Crystals of space group P4/mmm: formation energy, mean nearest-neighbour distance and effective electron mass

Calculations with r2SCAN in the unnamed code supply the formation energy, mean nearest-neighbour distance and effective electron mass of the 9 crystals of space group P4/mmm shown below.

\begin{tabular}{lrrr}
\hline
crystal & formation energy (eV/atom) & mean nearest-neighbour distance (Å) & electron mass (mₑ) \\
\hline
LuMg2TaO6 & -2.55 & 2.108 & 0.3 \\
Sr6CSN2 & -0.49 & 2.690 & 0.1 \\
Mg2ScTaO6 & -2.72 & 2.068 & 0.3 \\
NaLaSn2O6 & -2.32 & 2.172 & 0.2 \\
Sr2HfSnO6 & -3.04 & 2.203 & 0.3 \\
SrCaZr2O6 & -3.47 & 2.230 & 0.5 \\
Ba2AlSbO6 & -2.65 & 2.128 & 0.3 \\
BaCaHf2O6 & -3.56 & 2.233 & 0.5 \\
BaSrTi2O6 & -3.43 & 2.126 & 0.6 \\
\hline
\end{tabular}

As a rule, the formation energy and the effective electron mass move in opposite directions in this table, although individual crystals may depart from this. The tendency does not hold for BaSrTi2O6 and BaCaHf2O6. With a formation energy of −3.43 eV/atom, BaSrTi2O6 lies above BaCaHf2O6 at −3.56 eV/atom, yet the effective electron mass of BaSrTi2O6 is larger, with 0.6 mₑ against 0.5 mₑ. Of the crystals in the table, Sr6CSN2 has the highest formation energy, at −0.49 eV/atom, and BaCaHf2O6 the lowest, at −3.56 eV/atom.